**Computed static permittivity and formation energy for crystals that contain oxygen**

The values below are calculated with LDA in Quantum ESPRESSO 7.5 and cover the static permittivity and formation energy of 9 crystals that contain oxygen.

```json
[
  {"crystal": "Al2O3", "structure": "R-3c", "static relative permittivity": 10, "formation energy (eV/atom)": -3.43},
  {"crystal": "BaSrHfTiO6", "structure": "Pmm2", "static relative permittivity": 58, "formation energy (eV/atom)": -3.64},
  {"crystal": "MgZnO2", "structure": "P3m1", "static relative permittivity": 7, "formation energy (eV/atom)": -2.31},
  {"crystal": "MgO", "structure": "rock salt", "static relative permittivity": 10, "formation energy (eV/atom)": -3.08},
  {"crystal": "TiO2", "structure": "I4_1/amd", "static relative permittivity": 43, "formation energy (eV/atom)": -3.44},
  {"crystal": "MgZnO2", "structure": "P4/mmm", "static relative permittivity": 16, "formation energy (eV/atom)": -2.34},
  {"crystal": "BaZrO3", "structure": "cubic perovskite", "static relative permittivity": 60, "formation energy (eV/atom)": -3.68},
  {"crystal": "CaO", "structure": "rock salt", "static relative permittivity": 15, "formation energy (eV/atom)": -3.37},
  {"crystal": "BaSnO3", "structure": "cubic perovskite", "static relative permittivity": 20, "formation energy (eV/atom)": -2.57}
]
```

BaZrO3 has the highest static permittivity in the table (60), and MgZnO2 (P3m1) has the lowest static permittivity (7). The static permittivity mostly decreases as the formation energy increases: a higher formation energy usually comes with a lower static permittivity.

The tendency does not hold for BaSnO3 and Al2O3. With a formation energy of -2.57 eV/atom, BaSnO3 exceeds Al2O3 (-3.43 eV/atom) in this respect, but its static permittivity of 20 is higher than that of Al2O3, which is 10. Close agreement in formation energy, -3.43 eV/atom for Al2O3 and -3.44 eV/atom for TiO2, comes with a clear difference in static permittivity, 10 and 43.